Minimum direct gap, mean nearest-neighbour distance and density for a set of crystals of space group I4_1/a

For 11 crystals of space group I4_1/a, the minimum direct gap, mean nearest-neighbour distance and density were calculated in VASP 6.6.1 at the r2SCAN level and are listed below.

| crystal | minimum direct gap (eV) | mean nearest-neighbour distance (Å) | density (g/cm³) |
|---|---|---|---|
| ZnAu2O4 | 1.638 | 2.0215 | 10.341 |
| SrAu2O4 | 1.908 | 2.0977 | 9.175 |
| CaAu2O4 | 1.982 | 2.0770 | 9.046 |
| HfSnO4 | 3.829 | 2.0058 | 8.889 |
| HfGeO4 | 5.063 | 1.8325 | 8.503 |
| HfSiO4 | 5.625 | 1.7295 | 7.782 |
| ZnAg2O4 | 1.094 | 2.0103 | 7.075 |
| MoPbO4 | 3.140 | 1.9184 | 6.788 |
| NaReO4 | 3.854 | 1.8696 | 5.506 |
| BaMoSe4 | 0.876 | 2.4901 | 4.680 |
| CaSO4 | 6.918 | 1.6417 | 3.311 |

Mean nearest-neighbour distance ranges from 1.6417 Å for CaSO4 up to 2.4901 Å for BaMoSe4. As a general tendency, a larger minimum direct gap goes with a smaller mean nearest-neighbour distance in this table. Compare SrAu2O4 with ZnAg2O4. The minimum direct gap of SrAu2O4 is larger (1.908 eV against 1.094 eV), yet its mean nearest-neighbour distance (2.0977 Å) is larger than that of ZnAg2O4 (2.0103 Å). Mean nearest-neighbour distance increases at every step of the series HfSiO4 1.7295 Å, HfGeO4 1.8325 Å, HfSnO4 2.0058 Å, where a single element moves down its group.